Here we look at 9 single layers. For each one, the table gives the electron affinity and band gap as calculated with r2SCAN+rVV10 using VASP. For the geometry, the structures were taken as relaxed earlier with PBE.

| crystal | electron affinity (eV) | band gap (eV) |
|---|---|---|
| Sb2S3 | 5.167 | 0.9 |
| Bi2S3 | 5.343 | 1.4 |
| LiAlI4 | 4.242 | 2.0 |
| MoO3 | 6.689 | 2.2 |
| V2Sn3O8 | 3.544 | 2.4 |
| MgSnO2 | 2.829 | 2.5 |
| ZnHgCl4 | 4.940 | 2.9 |
| LiAlBr4 | 3.411 | 3.8 |
| LiAlCl4 | 2.671 | 5.3 |

One trend stands out: when the electron affinity is larger, the band gap is in most cases smaller. Not every pair follows it. Compare MoO3 and Sb2S3: the electron affinity of MoO3 is 6.689 eV, that of Sb2S3 is 5.167 eV, but for the band gap we find 2.2 eV for MoO3 and 0.9 eV for Sb2S3, so the band gap of MoO3 is larger. For a further exception, take ZnHgCl4 and V2Sn3O8. You would expect ZnHgCl4, with the larger electron affinity of 4.940 eV against 3.544 eV, to follow the trend. Its band gap, however, is larger: 2.9 eV for ZnHgCl4 compared with 2.4 eV for V2Sn3O8. Among these crystals, MoO3 has the largest electron affinity (6.689 eV). The smallest value, 2.671 eV, is found for LiAlCl4. Splitting the table into two groups helps. Those that contain lithium, 3 crystals in all, average 3.441 eV in electron affinity, compared with 4.752 eV for the rest.